# Crystals of space group I-4m2, with computed bulk modulus, Debye temperature and Poisson's ratio

For 20 crystals of space group I-4m2, the bulk modulus, Debye temperature and Poisson's ratio were calculated with Stillinger-Weber, using LAMMPS 22 Jul 2025, and the results are collected in the following table.

| crystal | bulk modulus (GPa) | elastic Debye temperature (K) | Poisson's ratio |
|---|---|---|---|
| Hg5Te4Se | 43.97 | 143 | 0.35 |
| Cd5Te4Se | 44.58 | 199 | 0.29 |
| CdHgTeSe | 46.86 | 179 | 0.31 |
| Zn2HgTe3 | 48.35 | 176 | 0.34 |
| ZnCd2Te2Se | 48.75 | 212 | 0.30 |
| Hg3Te2S | 48.82 | 152 | 0.35 |
| Hg5TeSe4 | 48.88 | 157 | 0.34 |
| ZnHg2Se3 | 55.90 | 188 | 0.33 |
| Zn2HgTe2Se | 56.07 | 195 | 0.34 |
| Hg5Se2S3 | 61.01 | 186 | 0.34 |
| Hg7Se2S5 | 63.06 | 191 | 0.34 |
| Zn3Te2Se | 66.65 | 248 | 0.32 |
| ZnHg4S5 | 72.06 | 204 | 0.36 |
| Zn3TeSe2 | 74.05 | 275 | 0.32 |
| Zn4HgS5 | 74.69 | 249 | 0.37 |
| Zn2CdS3 | 75.48 | 313 | 0.33 |
| Zn3Se2S | 76.30 | 306 | 0.31 |
| Zn2HgS3 | 76.74 | 240 | 0.37 |
| Zn8Te4Se3S | 78.61 | 279 | 0.32 |
| Zn8Te4SeS3 | 85.74 | 294 | 0.33 |

The Debye temperature and the bulk modulus are seen to rise together in most cases, so that crystals with a higher Debye temperature tend to show a higher bulk modulus. If Cd5Te4Se is compared with Hg5TeSe4, the tendency is seen to be reversed. The Debye temperature of Cd5Te4Se (199 K) is higher than that of Hg5TeSe4 (157 K), whereas its bulk modulus (44.58 GPa) is lower than that of Hg5TeSe4 (48.88 GPa). A further exception is given by ZnCd2Te2Se and Hg5Se2S3: ZnCd2Te2Se has the higher Debye temperature (212 K against 186 K), yet its bulk modulus of 48.75 GPa is lower than the 61.01 GPa found for Hg5Se2S3. The highest bulk modulus in the table is found for Zn8Te4SeS3, at 85.74 GPa, and the lowest bulk modulus for Hg5Te4Se, at 43.97 GPa.